In this example we computed the density, density of states near the Fermi level and volume per atom of 16 crystals that contain gold. Every calculation used PBE and was run in SIESTA.

```
crystal              density (g/cm³)  DOS within 0.2 eV of the Fermi level (states/eV per atom)  volume per atom (Å³)
Li3AuCl4 (I4/mmm)              3.841                                                       0.05                 19.43
InAuO (Cmme)                   8.426                                                       0.06                 21.53
InAuTeS (R3m)                  6.560                                                       0.07                 29.83
AlAuS2 (C2/m)                  6.539                                                       0.10                 18.29
AuGeN (P6_3mc)                10.228                                                       0.15                 15.35
AgAu2 (I4/mcm)                14.593                                                       0.29                 19.03
La2AuSi3Ge3 (Amm2)             6.454                                                       0.31                 22.21
Zn2CuAuGe2 (R3m)               8.257                                                       0.32                 17.98
K2TlAuI6 (P4/mmm)              4.640                                                       0.32                 44.41
Cu2Au (cubic Laves)           12.912                                                       0.32                 13.89
Ni2AuPtSi2 (P3m1)             10.991                                                       0.37                 14.24
CrAu4 (I4/m)                  15.769                                                       0.44                 17.69
AlCdAuS4 (R3m)                 4.995                                                       0.50                 22.07
Ni4CuAuSn2 (R-3m)             10.563                                                       0.57                 14.40
Sr2AuC (Cmcm)                  6.194                                                       0.91                 25.75
TaAu7 (Im-3m)                 18.129                                                       1.48                 17.86
```

Looking down the volume per atom column, we found the largest value for K2TlAuI6 (44.41 Å³) and the smallest for Cu2Au (13.89 Å³). Next we compared the volume per atom with the density. Crystals with a larger volume per atom mostly had a lower density, though not in every case. The trend did not hold for every pair. InAuTeS had the larger volume per atom (29.83 Å³ against 19.43 Å³), yet its density (6.560 g/cm³) was higher than that of Li3AuCl4 (3.841 g/cm³). Density is the mean atomic mass divided by the volume per atom. For InAuTeS, the mean atomic mass was 118 u, and for Li3AuCl4 it was 45 u. That was enough to make InAuTeS the denser of the two, even though its atoms took up more room. The tendency did not hold for AgAu2 and AuGeN either. Although AgAu2 had a larger volume per atom (19.03 Å³, compared with 15.35 Å³ for AuGeN), its density (14.593 g/cm³) was higher than that of AuGeN (10.228 g/cm³). Although AgAu2 had the larger volume per atom, it was the denser of the two. The reason was that its atoms were heavier on average: 167 u against 95 u for AuGeN. Density is the mean atomic mass divided by the volume per atom, so the heavier atoms more than made up for the extra room. We split the table into two groups. The 3 crystals that contain copper had a mean volume per atom of 15.42 Å³, and the rest had a mean of 22.13 Å³. Two crystals with nearly equal volume per atom were Zn2CuAuGe2 and TaAu7 (17.98 Å³ and 17.86 Å³). Even so, the density of Zn2CuAuGe2 was 8.257 g/cm³ and that of TaAu7 was 18.129 g/cm³.

With PBE, volumes usually come out slightly larger than measured, and densities therefore slightly too low.